**Crystals that contain tantalum: densities**

I ran 12 crystals that contain tantalum through the unnamed code at the PBE level. The table gives their densities. The mean atomic mass is not a result of the runs. It comes from the formula.

| crystal | structure | mean atomic mass (u) | density (g/cm³) |
|---|---|---|---|
| Ti2TaSi3 | P4/mmm | 60.16 | 3.7 |
| Li2Ta | P6/mmm | 64.94 | 7.8 |
| TaCl2F | P6/mmm | 67.71 | 5.1 |
| Ta2SiO3 | R3m | 73.00 | 9.0 |
| Ta2SiO2 | P-3m1 | 84.40 | 9.9 |
| TiTa3Ge8 | C222 | 97.65 | 9.9 |
| TaF | P4/mmm | 99.97 | 11.9 |
| TaRuGe3 | P4/mmm | 99.98 | 8.9 |
| Ta2Mo | Immm | 152.62 | 12.4 |
| TaI | P6/mmm | 153.93 | 9.8 |
| Ta3Br | P4/mmm | 155.69 | 13.9 |
| LaTa2 | cubic Laves | 166.94 | 11.9 |

There is a rough trend. A higher mean atomic mass mostly comes with a higher density. TaRuGe3 and Ta2SiO2 go against this. TaRuGe3 has the higher mean atomic mass of the two (99.98 u against 84.40 u), but its density is lower: 8.9 g/cm³ against 9.9 g/cm³.

The atoms of TaRuGe3 are heavier, but TaRuGe3 is still less dense than Ta2SiO2. Each atom takes more room, 18.59 Å³ against 14.20 Å³. That explains it. Ti2TaSi3 has the lowest density here, 3.7 g/cm³. At the other end is Ta3Br, with 13.9 g/cm³.

Volumes from PBE are usually a bit larger than measured ones, and densities therefore a bit too low.